We calculated band gaps for 12 crystals of three elements. The method was WC and the program was Elk. The results are collected in the table below. Before these calculations, each structure had been relaxed with HSE06. The mean atomic mass is not a calculated result. It follows directly from the formula of each crystal.

<table>
<tr><th>crystal</th><th>structure</th><th>band gap (eV)</th><th>mean atomic mass (u)</th></tr>
<tr><td>CuInS2</td><td>I-42d</td><td>0.000</td><td>61</td></tr>
<tr><td>CaHF</td><td>half-Heusler</td><td>4.536</td><td>20</td></tr>
<tr><td>ScAgO2</td><td>R-3m</td><td>2.111</td><td>46</td></tr>
<tr><td>BaSnO3</td><td>cubic perovskite</td><td>0.827</td><td>61</td></tr>
<tr><td>CaHF</td><td>P4_222</td><td>3.250</td><td>20</td></tr>
<tr><td>InAlSb2</td><td>P3m1</td><td>0.329</td><td>96</td></tr>
<tr><td>GaCuS2</td><td>I-42d</td><td>0.728</td><td>49</td></tr>
<tr><td>Mg3AsN</td><td>Pm-3m</td><td>1.520</td><td>32</td></tr>
<tr><td>Mg3PN</td><td>Pm-3m</td><td>1.741</td><td>24</td></tr>
<tr><td>Mg6SeS5</td><td>P-62m</td><td>3.180</td><td>32</td></tr>
<tr><td>Mg3SbN</td><td>Pm-3m</td><td>0.798</td><td>42</td></tr>
<tr><td>Mg2ZnAs2</td><td>P3m1</td><td>0.452</td><td>53</td></tr>
</table>

- Of all the crystals here, CaHF (half-Heusler) has the largest band gap, with 4.536 eV. The smallest band gap is found for CuInS2, with 0.000 eV.
- Compare the columns for band gap and mean atomic mass. Where the band gap is larger, the mean atomic mass is mostly lower.
- Not every pair fits. Compare ScAgO2 (band gap 2.111 eV, mean atomic mass 46 u) with Mg3AsN (band gap 1.520 eV, mean atomic mass 32 u). The band gap is larger for ScAgO2, and yet the mean atomic mass is higher.